Results for formation energy, maximum zone-centre phonon frequency without LO shift, mean nearest-neighbour distance and minimum optical phonon frequency of crystals of space group P4mm that contain selenium

The table below lists the formation energy, maximum zone-centre phonon frequency without LO shift, mean nearest-neighbour distance and minimum optical phonon frequency of 18 crystals of space group P4mm that contain selenium. All values were calculated with PBEsol using VASP 6.6.1.

| crystal | formation energy (eV/atom) | max. phonon at Γ, no LO shift (cm⁻¹) | mean nearest-neighbour distance (Å) | min. optical phonon at Γ (cm⁻¹) |
|---|---|---|---|---|
| Sr2Cu2SeSF2 | -2.09 | 314 | 2.43 | 67.1 |
| Sr2Au2SeSF2 | -1.92 | 290 | 2.58 | -102.5 |
| SrHfSb2Se2 | -0.95 | 175 | 2.85 | -30.7 |
| Mg2ZnCdSe4 | -0.82 | 245 | 2.68 | -61.7 |
| Mg2ZnHgSe4 | -0.72 | 229 | 2.63 | -40.5 |
| NaLiCu2Se2 | -0.62 | 217 | 2.60 | 64.8 |
| NaLiAg2Se2 | -0.60 | 207 | 2.77 | 42.4 |
| Li2Cu2TeSe | -0.59 | 315 | 2.60 | 50.2 |
| Na2Ag2TeSe | -0.55 | 168 | 2.88 | 46.5 |
| K2Cu2TeSe | -0.54 | 163 | 2.82 | -25.4 |
| CsNa2CuSe2 | -0.51 | 266 | 2.68 | -52.3 |
| Rb2Cu2TeSe | -0.51 | 147 | 2.87 | -46.6 |
| NaLiAu2Se2 | -0.44 | 200 | 2.81 | -90.4 |
| Na2Zn2SiSe | -0.33 | 299 | 2.67 | 37.6 |
| Cu3Se2 | -0.11 | 239 | 2.43 | 70.8 |
| Cu2Ag2TeSe | -0.01 | 166 | 2.66 | 30.7 |
| Na2Zn2SeC | 0.00 | 488 | 2.45 | 65.1 |
| WMoSe6 | 0.20 | 355 | 2.34 | -75.0 |

Among the crystals listed, Na2Ag2TeSe has the largest mean nearest-neighbour distance, at 2.88 Å, whereas the smallest mean nearest-neighbour distance, 2.34 Å, belongs to WMoSe6. In general, a higher maximum zone-centre phonon frequency without LO shift is accompanied by a smaller mean nearest-neighbour distance, although the relation is not strict.

The tendency does not hold for NaLiAg2Se2 and Cu2Ag2TeSe. Here NaLiAg2Se2 has the higher maximum zone-centre phonon frequency without LO shift (207 cm⁻¹, against 166 cm⁻¹ for Cu2Ag2TeSe), but its mean nearest-neighbour distance, 2.77 Å, is larger than the 2.66 Å found for Cu2Ag2TeSe. In the series NaLiCu2Se2 2.60 Å, NaLiAg2Se2 2.77 Å, NaLiAu2Se2 2.81 Å, in which a single element is replaced by the next one down its group, the mean nearest-neighbour distance rises at each step. In the table, imaginary phonon frequencies are listed as negative values, and any such value indicates that the structure is not stable in the form considered.